# Electron affinity, ionisation energy and band gap of films with (010) faces

Listed below are the electron affinity, ionisation energy and band gap of 19 films with (010) faces. All values were obtained from HSE06@PBE calculations in GPAW. The structures used in these calculations had previously been relaxed with PBE.

```
crystal           crystal structure    film  electron affinity (eV)  ionisation energy (eV)  band gap (eV)
LaBO3(010)                   P2_1/m  10.3 Å                   1.263                     7.6          6.354
NaAlO2(010)                  Pna2_1   7.1 Å                   2.446                     7.0          4.597
Ta2O5(010)                     Cmmm   6.6 Å                   3.111                     6.9          3.740
SnPb2S3(010)                 P2_1/m   8.4 Å                   3.143                     5.1          1.922
AlGa3InAs5(010)                  Cm   4.1 Å                   3.416                     5.7          2.283
Al4As3F3(010)                    Cm   7.9 Å                   3.496                     6.1          2.635
SnS(010)                       Pnma   4.0 Å                   3.657                     5.5          1.844
ZnCdHgS3(010)                    Cm   4.1 Å                   3.751                     6.6          2.859
Al2GaAs2P(010)                 Imm2  18.0 Å                   3.980                     5.7          1.687
Ge2Sn2Te3Se(010)                 Cm   6.5 Å                   3.986                     5.0          1.014
Ga2Se3(010)                      Cc  18.0 Å                   3.990                     6.0          2.015
Pb6Se5S(010)                   C2/m  19.7 Å                   4.112                     4.8          0.732
Ga2Te3(010)                      Cc  12.9 Å                   4.124                     5.3          1.184
BiSI(010)                      Pnma   4.2 Å                   4.234                     6.9          2.624
Al2GaInP4(010)                   Cm   6.0 Å                   4.695                     6.0          1.258
Ga2InN3(010)                   Imm2  15.0 Å                   4.942                     6.6          1.673
SnSiO4(010)                    Cmmm  16.3 Å                   5.427                     8.5          3.056
ZrGeO4(010)                    Cmmm  16.9 Å                   5.721                     8.5          2.794
GeSnO4(010)                  P2_1/c   4.7 Å                   6.061                     9.5          3.474
```

For most pairs of crystals in the table, the one with the higher ionisation energy also has the larger band gap. One deviation concerns Ga2InN3(010) and AlGa3InAs5(010): with 6.6 eV against 5.7 eV, Ga2InN3(010) has the higher ionisation energy, yet its band gap, 1.673 eV, is smaller than the 2.283 eV of AlGa3InAs5(010).

With 9.5 eV, the ionisation energy of GeSnO4(010) is the highest in the set. With 4.8 eV, that of Pb6Se5S(010) is the lowest. Averaged over the 6 crystals that contain oxygen, the ionisation energy is 8.0 eV, while the other crystals give a mean of 5.8 eV.